The table lists densities of states near the Fermi level for 13 crystals that contain tungsten, calculated at the AM05 level with Elk. Before these calculations, all structures had been relaxed with PBE. Mean atomic masses are taken from the formulas, not from the calculations.

```
crystal           DOS within 0.2 eV of the Fermi level (states/eV per atom)  mean atomic mass (u)
WPb2 (P6_222)                                                          0.70                 199.4
CrW4 (R-3m)                                                            0.55                 157.5
WMo (R-3m)                                                             0.78                 139.9
WMo (CsCl type)                                                        0.53                 139.9
WMo (P2_1/m)                                                           0.53                 139.9
WMo (Cmmm)                                                             0.54                 139.9
WMoSb2 (P-6m2)                                                         0.53                 130.8
WP (WC type)                                                           0.40                 107.4
WN (WC type)                                                           0.52                  98.9
TaWN2 (Pmm2)                                                           0.40                  98.2
Co3W3Si2Ge (P-6)                                                       1.08                  95.2
AlFe2W (Heusler)                                                       0.85                  80.6
WMoN2 (P-3m1)                                                          0.45                  77.0
```

Sorting by mean atomic mass does not bring the densities of states near the Fermi level into any clear order. Averaged over the 3 crystals that contain nitrogen, the density of states near the Fermi level is 0.46 states/eV per atom, compared with 0.65 states/eV per atom for the rest.